Listed here are the mean nearest-neighbour distance, shear modulus and elastic constant C13 of 11 crystals of space group R3m that contain sulfur, each value calculated with PBE+D3(BJ) in VASP.

```
crystal    mean nearest-neighbour distance (Å)  shear modulus (GPa)  C13 (GPa)
ReTeS                                    2.500                23.52         34
ScBiTe2S                                 2.845                28.11         28
MoTeS                                    2.515                40.47         22
WTeS                                     2.523                42.67         20
Mo2TeSeS2                                2.481                42.27         19
CdSnS2                                   2.547                 9.79         16
MoS2                                     2.399                46.22         16
WS2                                      2.407                48.87         15
InS                                      2.533                17.20         14
HfTeS                                    2.646                12.11         12
NbSeS                                    2.506                32.92         10
```

The mean nearest-neighbour distance of ScBiTe2S, 2.845 Å, is the largest in the table, and that of MoS2, 2.399 Å, is the smallest. I find that a larger mean nearest-neighbour distance usually goes with a lower shear modulus here. I note WTeS and ReTeS as one departure from the rule. The mean nearest-neighbour distance of WTeS (2.523 Å) is larger than that of ReTeS (2.500 Å), and still its shear modulus, 42.67 GPa, is higher than 23.52 GPa. The crystals WTeS and InS have nearly the same mean nearest-neighbour distance (2.523 Å and 2.533 Å), but their shear modulus differs clearly: 42.67 GPa against 17.20 GPa.